A table of net spin moments per atom for crystals that contain platinum

I calculated the net spin moments per atom of 20 crystals that contain platinum with PBE, using VASP 6.6.1, and the values are collected below. The crystal structures had been relaxed with PBEsol before these calculations. Unlike the other columns, the mean atomic mass follows directly from the formula.

| crystal | structure | net moment per atom (μB) | mean atomic mass (u) |
|---|---|---|---|
| FeCoPt6 | P4mm | 0.00 | 161 |
| MnCoPt6 | P4mm | 0.00 | 161 |
| CoPt2Rh | C2/m | 0.77 | 138 |
| FePd4Pt3 | I4/mmm | 0.62 | 133 |
| Co2Ni3Pt3 | Pmmm | 0.87 | 110 |
| FeNi4Pt3 | I4/mmm | 0.84 | 109 |
| FeNiPdPt | Pmmm | 1.16 | 104 |
| MnPtSe2 | Pmma | 0.81 | 102 |
| Fe4Ni7Pt5 | Cmm2 | 1.19 | 101 |
| Mn2Fe2Ni7Pt5 | P2 | 1.18 | 100 |
| FeNi2Pt | P4/mmm | 1.17 | 92 |
| Co3Ni4Pd8Pt | R3m | 0.68 | 91 |
| Mn2NiPt | Cmmm | 2.14 | 91 |
| CoNi6Pt | R-3m | 0.69 | 76 |
| FeCo3Ni3Pt | P-4m2 | 1.23 | 75 |
| MnFeCo6Ni6Pt2 | I-42m | 1.21 | 75 |
| AlNi6Pt | P4/mmm | 0.27 | 72 |
| Fe2Ni9Pt | P4/mmm | 0.93 | 70 |
| MnCu2PtS4 | Fmm2 | 0.22 | 63 |
| Mn3PtF8 | P-42m | 0.25 | 43 |

I find no clear link between the net spin moment per atom and the mean atomic mass in this set.